### Debye temperature and shear modulus across crystals of space group Pmmm

Here are 9 crystals of space group Pmmm. We calculated their Debye temperature and shear modulus with PET-MAD-S 1.6, using UPET 0.3.1.

| crystal | elastic Debye temperature (K) | shear modulus (GPa) |
|---|---|---|
| Zr3GeO8 | 611 | 97 |
| Ru3WO8 | 522 | 95 |
| AlCuAgPt | 301 | 55 |
| Ta3AgPtW3 | 272 | 75 |
| HfZnCdPd | 237 | 37 |
| CdHg2SnS4 | 214 | 23 |
| CdHg2SnSe4 | 192 | 22 |
| CsCdIF2 | 185 | 14 |
| CdHg2SnTe4 | 167 | 19 |

Which crystal has the highest shear modulus? That's Zr3GeO8, at 97 GPa. The lowest belongs to CsCdIF2, at 14 GPa. Put the shear modulus next to the Debye temperature. Mostly, when one goes up, so does the other.

Here's an exception. The shear modulus of Ta3AgPtW3, 75 GPa, is higher than the 55 GPa of AlCuAgPt. Even so, the Debye temperature of Ta3AgPtW3 is lower: 272 K, where AlCuAgPt has 301 K. Look at CdHg2SnS4 23 GPa, CdHg2SnSe4 22 GPa, CdHg2SnTe4 19 GPa. One element walking down its group. The shear modulus keeps going down. Mean shear modulus: 23 GPa for the 5 crystals that contain cadmium, 80 GPa for the others.